Listed below are 16 point defects in crystals that contain molybdenum with their defect formation energy and density of states near the Fermi level, as calculated with r2SCAN+rVV10 in VASP.

| crystal | crystal structure | defect | defect formation energy (eV) | DOS within 0.4 eV of the Fermi level (states/eV per atom) |
|---|---|---|---|---|
| ZrMoSe4 | P-6m2 | O interstitial, cell of 25 atoms | −2.6 | 0.104 |
| TaWMo2S8 | Pmm2 | W-on-S antisite (next to 1 Mo and 2 W), cell of 24 atoms | 5.1 | 0.213 |
| V2Mo2Te7Se | P3m1 | Te vacancy (site 6 of 7), cell of 35 atoms | 0.4 | 0.244 |
| MoSnSe2S2 | P3m1 | S-on-Mo antisite (site 1 of 2), cell of 36 atoms | 4.7 | 0.257 |
| TaMoTe2Se2 | P3m1 | H interstitial, cell of 25 atoms | −0.9 | 0.264 |
| Nb2WMoS8 | Pmm2 | Nb vacancy (site 2 of 2), cell of 23 atoms | 6.0 | 0.278 |
| TiMoTe4 | P-6m2 | Te-on-Ti antisite, cell of 24 atoms | 3.4 | 0.291 |
| ReMo3TeS7 | P3m1 | Re-on-Mo antisite (site 1 of 3), cell of 36 atoms | 2.0 | 0.357 |
| TiMoSe2S2 | P3m1 | Mo interstitial, cell of 25 atoms | −0.8 | 0.367 |
| TaMoSe4 | Cm | Se vacancy (site 2 of 4), cell of 35 atoms | 3.0 | 0.406 |
| W2Mo2Te7Se | Pm | W vacancy (next to 2 Se, 4 Te and 2 W), cell of 23 atoms | 2.2 | 0.426 |
| TiMo3Te6Se2 | P3m1 | Mo vacancy (site 3 of 3), cell of 35 atoms | 3.7 | 0.436 |
| ReMo3Te8 | Pmm2 | Mo vacancy (site 3 of 3), cell of 23 atoms | 3.2 | 0.438 |
| ZrMoTe4 | P2_1/m | Te vacancy (site 1 of 4), cell of 23 atoms | 3.3 | 0.445 |
| ZrMoTe2Se2 | Pm | Se vacancy (site 2 of 2), cell of 23 atoms | 2.8 | 0.500 |
| NbMoTe2Se2 | P-6m2 | Mo-on-Te antisite, cell of 24 atoms | 3.7 | 0.517 |

Of the crystals listed, the Nb vacancy in Nb2WMoS8 had the highest defect formation energy, 6.0 eV, and the O interstitial in ZrMoSe4 had the lowest defect formation energy, −2.6 eV. No clear relation between the density of states near the Fermi level and the defect formation energy appeared in this table. Taken separately, the 3 crystals that contain tungsten averaged 4.4 eV in defect formation energy, while the others averaged 2.0 eV. Defect energies were calculated for neutral defects, with atoms exchanged with the pure elements.